**Mean nearest-neighbour distance and density computed for a set of crystals of space group Pm**

Below are calculated mean nearest-neighbour distance and density for 11 crystals of space group Pm. The method throughout is PBEsol, and the code is GPAW 26.7.0. Keep in mind that the mean atomic mass is fixed by the formula and is not an output of the calculations.

| crystal | mean nearest-neighbour distance (Å) | density (g/cm³) | mean atomic mass (u) |
|---|---|---|---|
| Ge6Te2Se3S | 2.688 | 5.8 | 80 |
| TiNi2PtSi4 | 2.325 | 7.2 | 59 |
| Al2In2SbP3 | 2.471 | 4.2 | 62 |
| CoPd2PtGe4 | 2.419 | 10.4 | 95 |
| Be2Si2AsP3 | 2.182 | 2.9 | 30 |
| SiGe15 | 2.446 | 5.1 | 70 |
| TaNbSe5 | 2.490 | 5.8 | 96 |
| Al2GaInSb2As2 | 2.534 | 4.8 | 79 |
| HfTa3Si4 | 2.511 | 11.2 | 104 |
| Ga4BiSb3 | 2.656 | 6.0 | 107 |
| ZrSi7Ge3C5 | 2.006 | 4.4 | 35 |

On the whole, the density goes up as the mean atomic mass goes up. Expect some exceptions. An exception to watch for is Al2GaInSb2As2. Its mean atomic mass of 79 u is above the 59 u of TiNi2PtSi4, and still its density (4.8 g/cm³) is lower than that of TiNi2PtSi4 (7.2 g/cm³). The volume per atom of Al2GaInSb2As2 is 27.042 Å³, against 13.630 Å³ for TiNi2PtSi4. That is why Al2GaInSb2As2 is the less dense of the two even though its atoms are heavier, as density is mean atomic mass divided by volume per atom.